**Fermi velocity, maximum zone-centre phonon frequency without LO shift and lattice parameter a of crystals with the rock-salt structure**

This table lists the Fermi velocity, maximum zone-centre phonon frequency without LO shift and lattice parameter a of 6 crystals with the rock-salt structure, calculated with LDA in CP2K 2026.2.

| crystal | mean Fermi velocity (×10⁵ m/s) | max. phonon at Γ, no LO shift (cm⁻¹) | a (Å) |
|---|---|---|---|
| ScTe | 5.946 | 218 | 5.755 |
| ScSe | 6.971 | 258 | 5.343 |
| AlAs | 7.577 | 192 | 5.212 |
| ScS | 7.830 | 342 | 5.093 |
| ZrO | 8.353 | 420 | 4.497 |
| TiN | 7.556 | 554 | 4.172 |

Within the table, the lattice parameter a is largest for ScTe, at 5.755 Å, and smallest for TiN, at 4.172 Å. The maximum zone-centre phonon frequency without LO shift and the lattice parameter a broadly move in opposite directions: where the maximum zone-centre phonon frequency without LO shift is higher, the lattice parameter a is usually smaller. The tendency does not hold for ScTe and AlAs. Although the maximum zone-centre phonon frequency without LO shift of ScTe is higher (218 cm⁻¹ compared with 192 cm⁻¹), its lattice parameter a, 5.755 Å, is larger than that of AlAs, 5.212 Å. The series ScS 5.093 Å, ScSe 5.343 Å, ScTe 5.755 Å shows the lattice parameter a increasing with each substitution further down the group.